## Table of defect formation energy, outward shift of the neighbours and maximum shift of a host atom for point defects in crystals that contain germanium

This table contains defect formation energy, outward shift of the neighbours and maximum shift of a host atom of 17 point defects in crystals that contain germanium, computed at the PET-OMat-S level with UPET.

| crystal | crystal structure | defect | defect formation energy (eV) | mean outward shift of neighbours (Å) | max. shift of a host atom (Å) |
|---|---|---|---|---|---|
| Si5Ge4Sn3 | P3m1 | Si vacancy (site 4 of 5), cell of 35 atoms | 2.92 | -0.04 | 0.309 |
| Si2Ge5Sn | P3m1 | Sn-on-Ge antisite (next to 4 Si), cell of 32 atoms | 0.28 | 0.11 | 0.141 |
| Si5Ge6Sn | P3m1 | Ge vacancy (site 5 of 6), cell of 47 atoms | 0.77 | -0.41 | 0.475 |
| SiGe4 | C2/m | Si vacancy, cell of 29 atoms | 2.65 | -0.30 | 0.485 |
| SiGe15 | P3m1 | Ge vacancy (site 9 of 15), cell of 47 atoms | 2.35 | -0.33 | 0.447 |
| W2Si3Ge | Amm2 | Ge vacancy, cell of 35 atoms | 1.32 | -0.05 | 0.161 |
| GeSn2Te2S | P3m1 | Te-on-Ge antisite, cell of 24 atoms | 0.99 | 0.14 | 0.463 |
| SiGe | C2/c | Ge-on-Si antisite, cell of 64 atoms | -0.01 | 0.04 | 0.044 |
| Si4Ge5Sn3 | P3m1 | Sn vacancy (next to 3 Ge and 1 Si), cell of 35 atoms | 0.58 | -0.74 | 2.583 |
| Si3Ge2 | R3m | Ge vacancy (next to 1 Ge and 3 Si), cell of 29 atoms | 2.26 | -0.61 | 2.216 |
| Ge9Sn | R3m | Ge vacancy (site 2 of 9), cell of 29 atoms | 1.44 | -0.53 | 2.063 |
| Si3Ge7 | Imm2 | Ge vacancy (site 2 of 4), cell of 29 atoms | 2.54 | -0.59 | 2.098 |
| SiGe2Sn3N8 | Pm | N vacancy (site 2 of 8), cell of 27 atoms | 0.84 | -0.13 | 0.456 |
| Ge5SnN8 | Pm | Ge vacancy (site 4 of 5), cell of 27 atoms | 8.67 | 0.08 | 0.368 |
| Si7GeSn4 | Pm | Si vacancy (site 5 of 7), cell of 23 atoms | 1.78 | -0.37 | 0.562 |
| Ru4Si3Ge | R3 | Ru-on-Ge antisite, cell of 32 atoms | 1.77 | -0.03 | 0.214 |
| Si4Ge3Sn2C3 | P3m1 | Si vacancy (site 2 of 4), cell of 35 atoms | 1.92 | 0.11 | 0.408 |

- At the top of the range in maximum shift of a host atom stands the Sn vacancy in Si4Ge5Sn3 with 2.583 Å. At the bottom stands the Ge-on-Si antisite in SiGe with 0.044 Å.
- Crystals with a larger outward shift of the neighbours mostly have a smaller maximum shift of a host atom.
- Not all crystals follow this pattern. For the Te-on-Ge antisite in GeSn2Te2S, the outward shift of the neighbours is 0.14 Å and thus larger than the -0.05 Å of the Ge vacancy in W2Si3Ge, while the maximum shift of a host atom of the Te-on-Ge antisite in GeSn2Te2S (0.463 Å) is larger than that of the Ge vacancy in W2Si3Ge (0.161 Å).